Comparison of crystals of space group Pnma by mean nearest-neighbour distance, Debye temperature and longitudinal speed of sound

We calculate mean nearest-neighbour distance, Debye temperature and longitudinal speed of sound for 9 crystals of space group Pnma with PET-OMAD-S, using UPET, and list them below.

```
crystal  mean nearest-neighbour distance (Å)  elastic Debye temperature (K)  longitudinal speed of sound (km/s)
PbCl2                                  2.853                          141.9                               2.511
Ba2Si                                  3.287                          170.6                               2.994
Sr2Si                                  3.168                          255.4                               4.043
GaIr                                   2.535                          282.4                               4.352
LuScS3                                 2.554                          305.1                               4.690
PtSi                                   2.417                          313.5                               4.711
Ta2P3                                  2.501                          371.5                               5.224
Ca2Si                                  2.998                          354.1                               5.484
CoB                                    1.949                          778.8                               8.336
```

Of all entries, PbCl2 shows the lowest Debye temperature, 141.9 K, and CoB the highest Debye temperature, 778.8 K. As a rule, where the Debye temperature is higher, the longitudinal speed of sound is higher too.

Not every pair follows the rule. The Debye temperature of Ta2P3 is higher than that of Ca2Si, 371.5 K against 354.1 K, yet its longitudinal speed of sound, 5.224 km/s, is lower than that of Ca2Si, 5.484 km/s. In Ca2Si 354.1 K, Sr2Si 255.4 K, Ba2Si 170.6 K, only one element changes, moving down its group, and the Debye temperature drops with every step.